The density of states near the Fermi level and net spin moment per atom of 11 films with (11-20) faces were obtained from LDA calculations run in SIESTA 5.4.2, and the results are tabulated here. The crystal structures had been relaxed with PBEsol before these calculations.

| crystal | crystal structure | film | DOS within 0.2 eV of the Fermi level (states/eV per atom) | net moment per atom (μB) |
|---|---|---|---|---|
| HfVN2(11-20) | P-6m2 | 8.9 Å | 0.643 | 0.165 |
| CoRu(11-20) | R-3m | 6.4 Å | 1.556 | 0.607 |
| NiPtRu2(11-20) | P3m1 | 4.0 Å | 1.816 | 0.079 |
| NiPt(11-20) | R-3m | 9.4 Å | 1.688 | 0.536 |
| ZnCoSO(11-20) | P3m1 | 3.4 Å | 0.989 | 0.680 |
| AlCo(11-20) | WC type | 8.1 Å | 0.876 | 0.271 |
| CoNi(11-20) | R-3m | 7.3 Å | 1.390 | 1.172 |
| CrFeTe2(11-20) | P-3m1 | 6.0 Å | 1.031 | 1.232 |
| CoPt(11-20) | R-3m | 8.0 Å | 1.358 | 1.101 |
| CrN(11-20) | P6_3/mmc | 5.3 Å | 0.804 | 0.161 |
| CaMn2Sb2(11-20) | P-3m1 | 8.3 Å | 1.025 | 1.394 |

The calculated net spin moment per atom was largest for CaMn2Sb2(11-20) (1.394 μB) and smallest for NiPtRu2(11-20) (0.079 μB). Within this table, no clear connection was found between the density of states near the Fermi level of a crystal and its net spin moment per atom.